# Crystals that contain cobalt: density, maximum atomic spin moment and formation energy

For 11 crystals that contain cobalt, density, maximum atomic spin moment and formation energy were calculated with r2SCAN+rVV10 using the unnamed plane-wave code. The results are tabulated below. Mean atomic masses are taken from the formulas, not from the calculations.

| crystal | structure | mean atomic mass (u) | density (g/cm³) | max. spin moment of an atom (μB) | formation energy (eV/atom) |
|---|---|---|---|---|---|
| CoPd8 | I4/mmm | 101.14 | 11.6 | 2.4 | -0.030 |
| HfCo3 | R-3m | 88.82 | 11.6 | 1.5 | -0.119 |
| Co4W | I4/m | 83.91 | 12.2 | 1.5 | 0.111 |
| Al2CoPd6 | Cm | 83.49 | 9.8 | 2.1 | -0.485 |
| FeCo3Ge | Cmcm | 61.05 | 8.9 | 3.0 | -0.159 |
| In2Co6CN | Fm-3m | 60.93 | 9.1 | 1.2 | -0.014 |
| MgCd3Co2O6 | P31m | 47.95 | 5.8 | 2.4 | -1.388 |
| SrCo3O4 | Pm-3m | 41.05 | 6.0 | 2.6 | -1.140 |
| SrCoF6 | R-3m | 32.57 | 4.4 | 3.5 | -2.809 |
| CoAuH4O4 | P-1 | 32.39 | 5.7 | 1.9 | -0.867 |
| TiCoF6 | Fm-3m | 27.60 | 3.2 | 2.7 | -3.099 |

- Where the formation energy is higher, the maximum atomic spin moment is mostly smaller.
- One exception is FeCo3Ge compared with MgCd3Co2O6: its formation energy is higher (-0.159 eV/atom against -1.388 eV/atom), but its maximum atomic spin moment is larger (3.0 μB against 2.4 μB).
- CoPd8 is a further exception: its formation energy is higher than that of CoAuH4O4 (-0.030 eV/atom against -0.867 eV/atom), yet its maximum atomic spin moment is larger (2.4 μB against 1.9 μB).
- SrCoF6 has the largest maximum atomic spin moment in the table, 3.5 μB. The smallest maximum atomic spin moment, 1.2 μB, belongs to In2Co6CN.